# Crystals of space group R-3m: calculated band gap and maximum zone-centre phonon frequency without LO shift

Listed below are 11 crystals of space group R-3m together with their band gap and maximum zone-centre phonon frequency without LO shift. These values were obtained from calculations with PBEsol performed in VASP.

| crystal | band gap (eV) | max. phonon at Γ, no LO shift (cm⁻¹) |
|---|---|---|
| NbMo | 0.0 | 234.3 |
| CuSbS2 | 0.0 | 265.8 |
| V2GaC | 0.0 | 731.0 |
| NiRuSi4 | 0.0 | 363.3 |
| ZnSnN2 | 0.7 | 547.1 |
| LiInSe2 | 0.8 | 270.5 |
| NaYbSe2 | 1.8 | 187.2 |
| Ca2IN | 2.2 | 380.2 |
| BaCdCl2F2 | 3.1 | 323.3 |
| KBiF4 | 4.7 | 424.2 |
| CsAsF6 | 5.3 | 668.5 |

A mean band gap of 4.4 eV was found for the 3 crystals that contain fluorine, and one of 0.7 eV for the rest. No clear relation between the maximum zone-centre phonon frequency without LO shift and the band gap was evident in this table.